Table of point defects in crystals that contain selenium with their gap between filled and empty levels and maximum shift of a host atom

The following table collects calculated gap between filled and empty levels and maximum shift of a host atom for 11 point defects in crystals that contain selenium. We obtain them with GFN1-xTB in tblite 0.8.0.

```
crystal,crystal structure,defect,gap between filled and empty levels (eV),max. shift of a host atom (Å)
W2Mo2Se7S,P3m1,"S interstitial, cell of 37 atoms",0.319,1.45
WMoSe3S,Cm,"Mo interstitial, cell of 25 atoms",0.000,1.24
W2SeS3,Pmn2_1,"W vacancy (next to 3 S and 3 Se), cell of 23 atoms",0.000,0.48
WMoSeS3,P3m1,"Li interstitial, cell of 25 atoms",0.000,0.30
WMoSe2S2,P-6m2,"F interstitial, cell of 25 atoms",0.000,0.26
WSe2,P6_3/mmc,"Se vacancy, +0.8% biaxial strain in the (0001) plane, cell of 23 atoms",0.147,0.10
PtSeS,–,"Pt-on-S antisite, sheet, cell of 36 atoms",1.175,0.06
W4MoSe5S5,Cm,"Se-on-S antisite (site 4 of 5), cell of 30 atoms",1.426,0.04
TiSeS,–,"Se-on-S antisite, sheet, cell of 36 atoms",0.062,0.04
W3Se2S4,P3m1,"Se-on-S antisite (site 4 of 4), cell of 36 atoms",1.329,0.02
MoSeS,P-6m2,"Se-on-S antisite, +2% biaxial strain in the (0001) plane, cell of 24 atoms",0.945,0.02
```

If we average over the 8 crystals that contain tungsten, we obtain a maximum shift of a host atom of 0.49 Å. The remaining crystals give 0.04 Å. As a rule, the gap between filled and empty levels is smaller where the maximum shift of a host atom is larger. Compare the S interstitial in W2Mo2Se7S with the F interstitial in WMoSe2S2: the maximum shift of a host atom is 1.45 Å for the S interstitial in W2Mo2Se7S and 0.26 Å for the F interstitial in WMoSe2S2, while the gap between filled and empty levels is 0.319 eV and 0.000 eV. So the crystal with the larger maximum shift of a host atom here has the larger gap between filled and empty levels.